### Notes on crystals that contain gallium: density, formation energy and mean nearest-neighbour distance

Calculations with PET-OMAD-S in UPET give the density, formation energy and mean nearest-neighbour distance of 10 crystals that contain gallium. The table collects the results.

| crystal | density (g/cm³) | formation energy (eV/atom) | mean nearest-neighbour distance (Å) |
|---|---|---|---|
| Ca2GaSb (Amm2) | 4.186 | -0.7440 | 2.959 |
| Ga3InSb2P6 (P-4m2) | 4.375 | 0.0151 | 2.437 |
| Sc8AlGaN10 (R-3m) | 4.641 | -1.8107 | 2.194 |
| GaBAsP (R3m) | 4.665 | 0.0077 | 2.152 |
| GaB2As3 (P3m1) | 5.349 | 0.0585 | 2.127 |
| Ga4InSb5 (R3m) | 5.603 | -0.1024 | 2.661 |
| Ga4AsN3 (Cm) | 5.941 | -0.2577 | 2.019 |
| Ga4AsN3 (Pmm2) | 6.058 | -0.3405 | 2.021 |
| Ga2HgAs2 (Cmmm) | 7.968 | 0.0713 | 2.675 |
| BaGa3Au2 (P-3m1) | 9.439 | -0.4496 | 2.775 |

For these crystals, the formation energy and the density appear to be unrelated.